# Calculated density and volume per atom for elemental crystals

The table lists the density and volume per atom of 18 elemental crystals, calculated with PBEsol+D3(BJ) in GPAW.

```
crystal	structure	density (g/cm³)	volume per atom (Å³)
C	P6_3/mmc	3.66	5.5
C	C2/m	2.37	8.4
Co	hcp	9.67	10.1
Cu	P6_3/mmc	9.61	11.0
Zn	hcp	8.05	13.5
Os	hcp	23.33	13.5
Ti	bcc	5.09	15.6
Al	P6_3/mmc	2.87	15.6
Al	fcc	2.87	15.6
Ag	hcp	11.18	16.0
Ag	bcc	11.16	16.1
Au	hcp	19.54	16.7
Ge	I4_1/amd	6.82	17.7
Hf	fcc	14.20	20.9
In	hcp	7.80	24.4
Sn	bcc	7.98	24.7
Sb	fcc	8.19	24.7
Sn	I4_1/amd	7.72	25.5
```

For the density, the extremes are Os at 23.33 g/cm³ and C (C2/m) at 2.37 g/cm³. Sorting by density does not bring the volume per atom into any recognisable order for this set. Density is the mean atomic mass divided by the volume per atom. With the mass in u and the volume in Å³, multiplying by 1.6605 gives the density in g/cm³. Zn and Sn (bcc) have nearly the same density (8.05 g/cm³ and 7.98 g/cm³), but clearly different values of volume per atom: 13.5 Å³ and 24.7 Å³.